**Calculated effective hole masses of crystals of two elements**

The table lists the effective hole masses of 6 crystals of two elements, calculated with WC in GPAW. The calculations used structures relaxed at the PBE level. The mean atomic mass column is obtained from composition alone, not from the calculations.

```
crystal,structure,hole mass (mₑ),mean atomic mass (u)
CdSe,wurtzite,0.15,95.7
ZnSe,wurtzite,0.23,72.2
PbSe,P6_3/mmc,0.24,143.1
GaN,wurtzite,0.36,41.9
AlN,wurtzite,0.60,20.5
BN,wurtzite,0.70,12.4
```

A larger effective hole mass is mostly accompanied by a lower mean atomic mass. PbSe deviates from this trend: its effective hole mass (0.24 mₑ) exceeds that of CdSe (0.15 mₑ), yet its mean atomic mass (143.1 u) is higher than that of CdSe (95.7 u).